# Fermi velocity and lattice parameter a across a set of crystals of space group F-43m that contain platinum

Using CP2K at the PBE level, we computed the Fermi velocity and lattice parameter a of 8 crystals of space group F-43m that contain platinum. The table collects these results. No calculation is behind the mean atomic mass. The formula of each crystal determines it. Not all of these crystals need be possible to make. The calculations do not settle that question, and some entries exist only on paper.

| crystal | mean Fermi velocity (×10⁵ m/s) | a (Å) | mean atomic mass (u) |
|---|---|---|---|
| Li2GaPt | 8.57 | 6.079 | 70 |
| Li2InPt | 8.62 | 6.390 | 81 |
| AlNiCuPt | 6.25 | 5.953 | 86 |
| LiGaInPt | 10.74 | 6.444 | 97 |
| AlCuPtRh | 3.75 | 6.115 | 97 |
| CuPdPtSn | 8.17 | 6.390 | 121 |
| CuAgPtSn | 8.86 | 6.494 | 121 |
| ZnNiAuPt | 4.34 | 6.147 | 129 |

Of the crystals in the table, CuAgPtSn has the largest lattice parameter a, 6.494 Å, and AlNiCuPt has the smallest, 5.953 Å. Compare the Fermi velocity with the lattice parameter a: where one is higher, the other is usually larger too. Li2GaPt and ZnNiAuPt go against this. The Fermi velocity is higher for Li2GaPt (8.57 ×10⁵ m/s) than for ZnNiAuPt (4.34 ×10⁵ m/s), whereas the lattice parameter a of Li2GaPt, 6.079 Å, is smaller than that of ZnNiAuPt, 6.147 Å. One more exception: the Fermi velocity is higher for AlNiCuPt (6.25 ×10⁵ m/s) than for AlCuPtRh (3.75 ×10⁵ m/s), but the lattice parameter a of AlNiCuPt, 5.953 Å, is smaller than the 6.115 Å found for AlCuPtRh.